### Calculated transverse speed of sound, elastic constant C44 and elastic constant C33 for crystals that contain tantalum

Below are the transverse speed of sound, elastic constant C44 and elastic constant C33 of 11 crystals that contain tantalum, each calculated with MACE-MPA-0 using MACE 0.3.16. These calculations do not show whether every one of these crystals can be made, and some exist only on paper.

| crystal | transverse speed of sound (km/s) | C44 (GPa) | C33 (GPa) |
|---|---|---|---|
| TaCo6Mo (P4/mmm) | 3.3 | 148.47 | 342.08 |
| Ta2Nb3CN4 (P3m1) | 3.7 | 94.90 | 694.49 |
| TaNbC (P-3m1) | 3.0 | 81.85 | 462.05 |
| Ta2NbC3 (P-3m1) | 4.1 | 232.98 | 597.87 |
| Li4TaNb2BiO12 (R3) | 3.3 | 62.13 | 198.69 |
| Hf4TaC5 (I4/mmm) | 4.1 | 208.84 | 623.76 |
| TaMnP2 (P-3m1) | 3.1 | 159.16 | 260.19 |
| TaW3 (P4_2/mmc) | 2.2 | 60.28 | 401.29 |
| Ta5Nb5N12 (P321) | 4.0 | 164.92 | 482.24 |
| LaTaGe2O8 (I-4m2) | 3.2 | 56.14 | 395.74 |
| HfTa3C2 (P6_3/mmc) | 2.0 | 34.83 | 399.28 |

On the whole, the transverse speed of sound follows the elastic constant C44: a higher elastic constant C44 mostly comes with a higher transverse speed of sound. Compare TaMnP2 with Li4TaNb2BiO12: TaMnP2 has the higher elastic constant C44 (159.16 GPa versus 62.13 GPa), but a transverse speed of sound (3.1 km/s) that is lower than that of Li4TaNb2BiO12 (3.3 km/s). Averaged over the 5 crystals that contain niobium, the transverse speed of sound is 3.6 km/s, against 3.0 km/s for the rest.